The minimum direct gaps given here for 14 crystals of space group R-3 are results of LAK calculations carried out with VASP. Relaxation of the crystal structures had been carried out with PBEsol in advance. Values of the mean atomic mass derive from the formula rather than from the calculations.

\begin{tabular}{lrr}
\hline
crystal & minimum direct gap (eV) & mean atomic mass (u) \\
\hline
MnSnO3 & 1.072 & 44.3 \\
InAgGe2O6 & 1.599 & 46.4 \\
SnPbBi2O6 & 2.042 & 84.0 \\
Li2TaVO6 & 2.051 & 34.2 \\
Li2NbBiO6 & 2.114 & 41.2 \\
SiSn3O8 & 2.318 & 42.7 \\
TiZnO3 & 3.681 & 32.2 \\
Sc2SnPbO6 & 3.918 & 51.2 \\
Li2TaAsO6 & 3.980 & 36.6 \\
Li2TaSbO6 & 4.259 & 41.3 \\
CaSnB2O6 & 5.204 & 27.6 \\
SrSnB2O6 & 5.252 & 32.4 \\
Al3GaO6 & 6.098 & 24.7 \\
Al2O3 & 6.949 & 20.4 \\
\hline
\end{tabular}

Where the minimum direct gap is larger, the mean atomic mass is usually lower. Sc2SnPbO6 does not follow this tendency. Compared with Li2TaVO6, it has the larger minimum direct gap (3.918 eV against 2.051 eV), but the higher mean atomic mass (51.2 u against 34.2 u).